Volume per atom and density in a set of crystals that contain aluminium

For 11 crystals that contain aluminium, the table gives the volume per atom and density. These values come from calculations with PBEsol, carried out in VASP. The mean atomic mass comes straight from the formula and is not an outcome of the calculations.

\begin{tabular}{lrrrr}
\hline
crystal & structure & mean atomic mass (u) & volume per atom (Å³) & density (g/cm³) \\
\hline
AlIn2B3N6 & Cm & 31.09 & 10.6 & 4.85 \\
AlIn5As6 & P3m1 & 87.55 & 27.3 & 5.32 \\
AlNiAg2 & F-43m & 75.35 & 14.5 & 8.66 \\
Al5Ni2CuPtIr & Cm & 70.31 & 13.9 & 8.38 \\
Mg14AlGa & Amm2 & 27.31 & 21.5 & 2.11 \\
AlIn7As8 & Pmm2 & 89.38 & 27.5 & 5.39 \\
AlGa2Ag3O6 & C2/m & 48.84 & 11.6 & 6.99 \\
Al2GaIn5Sb2As6 & Pm & 86.93 & 27.6 & 5.22 \\
AlCu2Ag & F-43m & 65.49 & 13.5 & 8.07 \\
AlIn4As3P2 & R3m & 77.30 & 26.0 & 4.94 \\
Y2Sc2AlInSb6 & P2/m & 95.01 & 26.4 & 5.97 \\
\hline
\end{tabular}

If we compare the volume per atom with the mean atomic mass, we find that the two rise together for the most part. One exception is Mg14AlGa compared with AlCu2Ag. Although the volume per atom of Mg14AlGa is larger, at 21.5 Å³ against 13.5 Å³, its mean atomic mass of 27.31 u is lower than the 65.49 u of AlCu2Ag. Of all the crystals listed, Al2GaIn5Sb2As6 has the largest volume per atom (27.6 Å³) and AlIn2B3N6 the smallest (10.6 Å³).